# Computed band gap and volume per atom of crystals that contain radium

Below are 10 crystals that contain radium. Their band gap and volume per atom come from PBE calculations carried out in VASP.

| crystal | structure | band gap (eV) | volume per atom (Å³) |
|---|---|---|---|
| RaTe | Cm | 2.1 | 65.0 |
| RaSe | zinc blende | 2.0 | 53.3 |
| RaCl2 | CdI2 type | 5.0 | 51.9 |
| RaTe | NiAs type | 2.0 | 48.4 |
| RaTe | Cmcm | 1.7 | 44.4 |
| RaSe | WC type | 1.7 | 39.8 |
| RaS | CsCl type | 1.9 | 30.7 |
| RaF2 | CdI2 type | 5.1 | 30.7 |
| RaH2 | fluorite | 1.6 | 23.4 |
| RaF2 | fluorite | 5.9 | 22.3 |

Knowing the band gap of a crystal in this table says little about its volume per atom. A mean volume per atom of 52.6 Å³ holds for the 3 crystals that contain tellurium, against 36.0 Å³ for the rest.